This table holds the density, mean nearest-neighbour distance and formation energy that I calculated for 13 crystals that contain hafnium. The calculations were done with r2SCAN in the unnamed plane-wave code.

| crystal | structure | density (g/cm³) | mean nearest-neighbour distance (Å) | formation energy (eV/atom) |
|---|---|---|---|---|
| HfTa3C4 | Pm-3m | 14.020 | 2.2500 | −0.855 |
| Hf2Ta3C5 | Immm | 13.743 | 2.2445 | −0.926 |
| Hf4C3O | R-3m | 12.825 | 2.2623 | −1.544 |
| HfB2 | P6/mmm | 11.208 | 2.0441 | −1.070 |
| Zr2Hf4Ni3Pt3Ge6 | Pmm2 | 10.733 | 2.5840 | −0.935 |
| Zr2HfN3 | Immm | 9.368 | 2.2633 | −1.930 |
| HfCd2SnO6 | C2/m | 8.254 | 2.0834 | −2.189 |
| ZrHfTi3MoN6 | Cm | 7.874 | 2.1205 | −1.644 |
| HfZn3Al2Ga | C2/m | 6.647 | 2.7604 | −0.170 |
| LiHf2FeO6 | Amm2 | 6.291 | 1.9443 | −2.672 |
| HfTi2O5 | Cm | 6.254 | 1.9772 | −3.269 |
| Li5HfAs2N | P4/mmm | 4.662 | 2.2403 | −0.867 |
| Ca3HfAs2C | P-6m2 | 4.525 | 2.6219 | −0.651 |

As a rule, the mean nearest-neighbour distance is larger where the formation energy is higher, though not in every case. An exception is Li5HfAs2N: its formation energy (−0.867 eV/atom) is higher than that of Zr2HfN3 (−1.930 eV/atom), yet its mean nearest-neighbour distance (2.2403 Å) is smaller than that of Zr2HfN3 (2.2633 Å). Of all the crystals, HfZn3Al2Ga has the largest mean nearest-neighbour distance, at 2.7604 Å, and LiHf2FeO6 has the smallest, at 1.9443 Å.

The results do not establish that all of these crystals can be made. Some of them are only known on paper.